**Mean nearest-neighbour distance and density of crystals that contain tin**

The following table contains calculated values of the mean nearest-neighbour distance and density for 11 crystals that contain tin. The calculations were carried out in tblite 0.8.0 with GFN1-xTB. The mean atomic mass is included for reference. It is obtained from the formula, not from the calculations.

| crystal | structure | mean nearest-neighbour distance (Å) | density (g/cm³) | mean atomic mass (u) |
|---|---|---|---|---|
| SiSn | Ama2 | 2.473 | 4.6 | 73.4 |
| Si2Ge4SnPb | P3m1 | 2.511 | 5.2 | 84.1 |
| Si3Ge3SnC | P3m1 | 2.265 | 4.3 | 54.1 |
| Si5Sn2 | R3m | 2.460 | 3.7 | 54.0 |
| Ge18SnC5 | P31m | 2.225 | 5.3 | 61.9 |
| Si3Ge3Sn2 | P2_1 | 2.453 | 4.5 | 67.4 |
| Ge7Sn | I-42m | 2.508 | 5.2 | 78.4 |
| Si3Ge3Sn4 | Imm2 | 2.537 | 4.8 | 77.7 |
| SiGe2Sn | P6_3mc | 2.489 | 4.7 | 73.0 |
| GeSn | I2_12_12_1 | 2.553 | 5.6 | 95.7 |
| GeSn | wurtzite | 2.634 | 5.6 | 95.7 |

A higher mean atomic mass tends to go with a larger mean nearest-neighbour distance in this table. An exception is found in Ge18SnC5 and Si5Sn2: Ge18SnC5 has the higher mean atomic mass of the two (61.9 u against 54.0 u), yet its mean nearest-neighbour distance is smaller than that of Si5Sn2 (2.225 Å against 2.460 Å). The mean nearest-neighbour distance ranges from 2.225 Å for Ge18SnC5 to 2.634 Å for GeSn (wurtzite).